Below are 7 films with (111) faces with their band gap and electron affinity. Each value was calculated in GPAW with HSE06@PBE. Before these calculations, all structures had been relaxed with r2SCAN.

| crystal | crystal structure | film | band gap (eV) | electron affinity (eV) |
|---|---|---|---|---|
| BaCl2(111) | fluorite | 4.2 Å | 6.4 | 1.7 |
| C(111) | diamond | 10.3 Å, H-capped | 3.4 | 0.7 |
| K2PtBr6(111) | Fm-3m | 12.2 Å | 2.3 | 4.7 |
| Rb2SnBr6(111) | Fm-3m | 12.3 Å | 2.6 | 4.6 |
| Rb2TeCl6(111) | Fm-3m | 18.3 Å | 3.4 | 3.2 |
| Cs2SeBr6(111) | Fm-3m | 6.2 Å | 3.0 | 3.8 |
| CaF2(111) | fluorite | 9.4 Å | 8.7 | 1.1 |

As a rule of thumb, a larger electron affinity comes with a smaller band gap in this table. Some crystals do not follow it. Compare BaCl2(111) and C(111). BaCl2(111) has the larger electron affinity, 1.7 eV against 0.7 eV. But its band gap is larger, 6.4 eV against 3.4 eV.